## Computed maximum atomic spin moment and distance to the site's neighbours for point defects in crystals that contain tin

We calculated the maximum atomic spin moment and distance to the site's neighbours of 12 point defects in crystals that contain tin with PBE in GPAW 26.7.0. The table collects the results.

| crystal | crystal structure | defect | max. spin moment of an atom (μB) | mean distance to neighbours (Å) |
|---|---|---|---|---|
| TiSi2SnO8 | Immm | B-doped, cell of 36 atoms | 0.41 | 1.934 |
| SnBiSbS4 | – | As-doped, sheet, cell of 28 atoms | 0.08 | 2.909 |
| GeSnS2 | – | 25% Al, sheet | 0.16 | 2.339 |
| Rb2SnBr6 | Fm-3m | 16.7% Te | 0.35 | 2.797 |
| SnO2 | – | 14.3% In, sheet | 0.08 | 2.185 |
| HfSnS4 | I-4 | Mo-doped, cell of 30 atoms | 1.31 | 2.290 |
| MgZnSn2O6 | R3 | Al-doped, cell of 40 atoms | 0.09 | 1.948 |
| Rb2CaSnCl6 | R3 | Ba-doped, cell of 30 atoms | 0.24 | 3.188 |
| CeAuSn | P6_3mc | 25% La | 0.82 | 3.502 |
| SnS2 | – | As-doped, sheet, cell of 36 atoms | 0.17 | 2.745 |
| Mn2WSn | Heusler | 25% Ti | 0.27 | 2.669 |
| SiSnC2 | P3m1 | 16.7% Bi | 0.24 | 2.525 |

No clear relation between maximum atomic spin moment and distance to the site's neighbours appears in these data.